Maximum atomic spin moment and mean nearest-neighbour distance across crystals that contain hafnium

We look at 9 crystals that contain hafnium. Their maximum atomic spin moment and mean nearest-neighbour distance were calculated with PBEsol. The code was VASP. Mean atomic mass comes from the formula alone. No calculation is needed.

| crystal | structure | max. spin moment of an atom (μB) | mean nearest-neighbour distance (Å) | mean atomic mass (u) |
|---|---|---|---|---|
| HfVSiC | R3m | 0.33 | 2.230 | 67 |
| Sr3HfVO7 | I4mm | 0.65 | 2.107 | 50 |
| HfTi2VO8 | Cmmm | 0.86 | 1.942 | 38 |
| HfVO4 | P-42_1m | 1.00 | 1.935 | 49 |
| Zr6HfVN8 | P2/m | 1.03 | 2.227 | 56 |
| Hf2TiRuO8 | P2 | 1.40 | 1.958 | 53 |
| Hf2NbVO8 | Cmm2 | 1.68 | 1.997 | 52 |
| HfMoO4 | Cmmm | 1.69 | 2.029 | 56 |
| ZrHfVSe6 | P3m1 | 1.77 | 2.675 | 88 |

Sort the crystals by mean nearest-neighbour distance. The mean atomic mass then mostly rises along the list. So a larger mean nearest-neighbour distance tends to go with a higher mean atomic mass. Sr3HfVO7 and Hf2TiRuO8 are one exception. The mean nearest-neighbour distance of Sr3HfVO7 is larger (2.107 Å against 1.958 Å). But its mean atomic mass is lower (50 u against 53 u).